**Data on films with (0001) faces: mean nearest-neighbour distance, band gap and surface energy**

Listed here are 10 films with (0001) faces with their mean nearest-neighbour distance, band gap and surface energy. All values were calculated with r2SCAN+rVV10 in the unnamed code.

```
crystal	crystal structure	film	mean nearest-neighbour distance (Å)	band gap (eV)	surface energy (J/m²)
ZrFe6Ge4(0001)	R-3m	6.6 Å	2.58	0.00	1.78
Co3Si(0001)	P6_3/mmc	3.9 Å	2.35	0.00	2.70
HfNi3(0001)	R-3m	6.3 Å	2.55	0.00	2.70
Cu3Ge(0001)	P6_3/mmc	12.5 Å	2.55	0.00	1.30
Al4CoIr2(0001)	R-3m	6.6 Å	2.47	0.00	1.88
MgNiO3(0001)	R-3	4.5 Å	1.86	1.85	1.36
Y2O3(0001)	R-3c	10.1 Å	2.16	2.88	1.77
ScInO3(0001)	R-3	9.5 Å	2.06	3.51	1.56
MgTiO3(0001)	R-3	13.9 Å	1.89	4.03	1.40
LiNbO3(0001)	R-3	18.9 Å	1.92	4.42	0.48
```

Among these crystals, the largest mean nearest-neighbour distance belongs to ZrFe6Ge4(0001), at 2.58 Å, and the smallest to MgNiO3(0001), at 1.86 Å. There is a tendency for the band gap to be smaller where the mean nearest-neighbour distance is larger. For ScInO3(0001) and MgNiO3(0001), the tendency is reversed. Although ScInO3(0001) has the larger mean nearest-neighbour distance (2.06 Å against 1.86 Å), its band gap of 3.51 eV is larger than that of MgNiO3(0001), 1.85 eV.